Crystals of space group Fd-3m: calculated minimum optical phonon frequency, density of states near the Fermi level, maximum zone-centre phonon frequency without LO shift and lattice parameter a

Calculations with PBEsol in Quantum ESPRESSO provided the minimum optical phonon frequency, density of states near the Fermi level, maximum zone-centre phonon frequency without LO shift and lattice parameter a of 6 crystals of space group Fd-3m, which are listed in the table below.

```
crystal	min. optical phonon at Γ (cm⁻¹)	DOS within 0.2 eV of the Fermi level (states/eV per atom)	max. phonon at Γ, no LO shift (cm⁻¹)	a (Å)
LiZn	151.3	0.303	419.91	6.04
LiAl	273.2	0.175	370.11	6.31
LiGa	175.2	0.181	368.06	6.15
Ir	-130.8	1.719	327.20	7.13
LiIn	132.5	0.225	282.50	6.77
CdAg	104.7	0.249	143.35	6.62
```

For most pairs of crystals, the one with the higher density of states near the Fermi level has the lower minimum optical phonon frequency. The comparison of LiZn with LiIn departs from the trend: the density of states near the Fermi level is 0.303 states/eV per atom for LiZn and 0.225 states/eV per atom for LiIn, but the minimum optical phonon frequency is 151.3 cm⁻¹ and 132.5 cm⁻¹, so LiZn has the higher value. Among these crystals, Ir has the highest density of states near the Fermi level, at 1.719 states/eV per atom, and LiAl the lowest, at 0.175 states/eV per atom.

In the phonon table, negative frequencies denote imaginary modes. An imaginary mode shows that the structure is not stable in this form.